# Calculated minimum optical phonon frequency and mean nearest-neighbour distance for crystals of four elements

The numbers in this table are calculated, not measured: minimum optical phonon frequency and mean nearest-neighbour distance for 14 crystals of four elements, from SevenNet-0 runs in SevenNet 0.13.0. For the mean atomic mass, the formula is all we need, so it isn't a result of the calculations.

| crystal | min. optical phonon at Γ (cm⁻¹) | mean nearest-neighbour distance (Å) | mean atomic mass (u) |
|---|---|---|---|
| HfSiSn2O8 (P3m1) | -130 | 1.7979 | 47.7 |
| Sr2ZrPbO6 (Fm-3m) | -181 | 2.2740 | 57.0 |
| KScHf2O6 (I-42m) | -208 | 2.1580 | 53.7 |
| ScGaInN3 (P3m1) | -46 | 2.2217 | 45.3 |
| HfCo2MoSi2 (Pmc2_1) | 91 | 2.3956 | 74.7 |
| Ba4Sn3PbO12 (Im-3m) | 19 | 2.2715 | 65.2 |
| Sr2CaMoO6 (Fm-3m) | -172 | 2.1712 | 40.7 |
| AlGaSbP (Pmm2) | 82 | 2.4690 | 62.4 |
| K2Au2I3F3 (Fmm2) | -35 | 2.3420 | 91.0 |
| Al3GaIn2N6 (Cm) | 93 | 1.9539 | 38.7 |
| LuY2ClO4 (P4/mmm) | -66 | 2.3482 | 56.5 |
| LaYTa2O8 (C2) | 97 | 1.9883 | 59.8 |
| SrCaGe2O6 (P4/mmm) | 55 | 2.0629 | 36.9 |
| SrSc2HfO6 (P4/mmm) | -282 | 2.1407 | 45.2 |

LaYTa2O8 comes out with the highest minimum optical phonon frequency, 97 cm⁻¹. The lowest minimum optical phonon frequency belongs to SrSc2HfO6, at -282 cm⁻¹. We see no clear connection between mean atomic mass and minimum optical phonon frequency for these crystals. On average, the minimum optical phonon frequency is -179 cm⁻¹ for the 3 crystals that contain scandium and -13 cm⁻¹ for the others.

Phonon frequencies are listed below. Negative values are how imaginary frequencies are written here, and they mean this form of the structure isn't stable.